### Densities of states near the Fermi level for a set of crystals of space group P3m1

The densities of states near the Fermi level listed here for 6 crystals of space group P3m1 are calculated values (r2SCAN+D3(BJ), VASP). Structures were relaxed beforehand with PBE+D3(BJ). The mean atomic mass is taken from the formula, not computed.

\begin{tabular}{lrr}
\hline
crystal & DOS within 0.2 eV of the Fermi level (states/eV per atom) & mean atomic mass (u) \\
\hline
HgSnSe3 & 0.454 & 111.24 \\
Sn2TeSeS2 & 0.215 & 84.69 \\
Al2B2SbN3 & 0.085 & 29.92 \\
Al2B2AsN3 & 0.070 & 24.07 \\
SiPbAs2 & 0.066 & 96.28 \\
Al2B2PN3 & 0.053 & 18.57 \\
\hline
\end{tabular}

No crystal in the table exceeds HgSnSe3 in density of states near the Fermi level (0.454 states/eV per atom), and none falls below Al2B2PN3 (0.053 states/eV per atom). In this table, a higher mean atomic mass usually comes with a higher density of states near the Fermi level. The tendency fails for SiPbAs2 compared with Al2B2SbN3. Its mean atomic mass is higher (96.28 u against 29.92 u), but its density of states near the Fermi level is lower (0.066 states/eV per atom against 0.085 states/eV per atom). The series Al2B2PN3 0.053 states/eV per atom, Al2B2AsN3 0.070 states/eV per atom, Al2B2SbN3 0.085 states/eV per atom shows the density of states near the Fermi level increasing steadily as the changing element moves down its group. The 3 crystals that contain boron have a mean density of states near the Fermi level of 0.069 states/eV per atom, the others one of 0.245 states/eV per atom.